Calculations with r2SCAN+D3(BJ)-ATM in the unnamed plane-wave code supplied the mean nearest-neighbour distance and Young's modulus of the 6 crystals that contain lithium shown in the table. The column for mean atomic mass reflects only the formula of each crystal, not any calculated property. These calculations do not show whether every crystal listed can actually be made. Some are known only on paper.

| crystal | structure | mean nearest-neighbour distance (Å) | mean atomic mass (u) | Young's modulus (GPa) |
|---|---|---|---|---|
| Na3LiH4 | Pm-3m | 2.30 | 9.99 | 59 |
| LiAlO2 | R-3m | 1.95 | 16.48 | 287 |
| Li3Al2GaO6 | C2/m | 1.96 | 20.04 | 262 |
| BaLi2GeSe4 | I-42m | 2.54 | 67.47 | 51 |
| LiAuO | I4/mmm | 1.99 | 73.30 | 72 |
| BaLiAgGeSe4 | I-4 | 2.55 | 80.08 | 47 |

For all entries, the sequence by mean nearest-neighbour distance runs exactly opposite to the sequence by Young's modulus.